Listed here are defect formation energy and maximum shift of a host atom for 13 carbon interstitials. They were obtained from calculations with GPAW at the PBEsol level.

```
crystal  crystal structure                            defect  defect formation energy (eV)  max. shift of a host atom (Å)
Hf4BC3               Pm-3m  C interstitial, cell of 33 atoms                         0.735                           2.21
Ge                    Ia-3  C interstitial, cell of 33 atoms                         2.894                           0.75
Si5C                  Imm2  C interstitial, cell of 31 atoms                         1.313                           0.68
SiC            zinc blende  C interstitial, cell of 55 atoms                         7.271                           0.65
Si3Ge2C               P3m1  C interstitial, cell of 25 atoms                         1.458                           0.63
Hf2TiC3              P-3m1  C interstitial, cell of 25 atoms                         2.776                           0.39
TiSi4C5                R3m  C interstitial, cell of 41 atoms                         1.481                           0.37
TaSi2               P6_222  C interstitial, cell of 28 atoms                         3.571                           0.34
TaGe2               P6_222  C interstitial, cell of 28 atoms                         3.638                           0.29
Al7Mo                 Pm-3  C interstitial, cell of 33 atoms                         1.331                           0.26
ScTaH2                Pmmm  C interstitial, cell of 33 atoms                         0.225                           0.20
TiH2              fluorite  C interstitial, cell of 49 atoms                         1.855                           0.13
Co                     fcc  C interstitial, cell of 28 atoms                         0.515                           0.10
```

Of the crystals listed, the C interstitial in Hf4BC3 has the largest maximum shift of a host atom, at 2.21 Å, and the C interstitial in Co the smallest, at 0.10 Å. In these data the defect formation energy is not a useful indicator of the maximum shift of a host atom. Averaged over the 6 crystals that contain carbon, the maximum shift of a host atom is 0.82 Å, against 0.30 Å for the remaining crystals.